**Films with (110) faces, calculated work function and density of states near the Fermi level**

Calculated with PBEsol in CP2K 2026.2: work function and density of states near the Fermi level for 10 films with (110) faces. The input structures are r2SCAN relaxed structures.

| crystal | crystal structure | film | work function (eV) | DOS within 0.2 eV of the Fermi level (states/eV per atom) |
|---|---|---|---|---|
| NiPtSi2(110) | P4mm | 6.9 Å | 5.104 | 0.26 |
| NiPdSi2(110) | Pmm2 | 11.4 Å | 4.916 | 0.24 |
| NbW4(110) | I4/mmm | 9.0 Å | 4.910 | 0.70 |
| Ta2Ni3(110) | P4/nmm | 8.9 Å | 4.906 | 0.63 |
| WSi2(110) | I4/mmm | 4.5 Å | 4.512 | 0.71 |
| MgGaNi2(110) | Heusler | 8.3 Å | 4.385 | 0.50 |
| HfRu(110) | CsCl type | 4.5 Å | 4.303 | 0.67 |
| Nb2VCN2(110) | I4/mmm | 4.3 Å | 3.536 | 0.62 |
| ZrTi2CN2(110) | I4/mmm | 8.8 Å | 3.196 | 0.29 |
| HfTiN2(110) | P4/mmm | 6.6 Å | 2.535 | 0.42 |

No clear relation between density of states near the Fermi level and work function shows in this table. Crystals that contain nitrogen (3 of them) average 3.089 eV in work function. The others average 4.719 eV.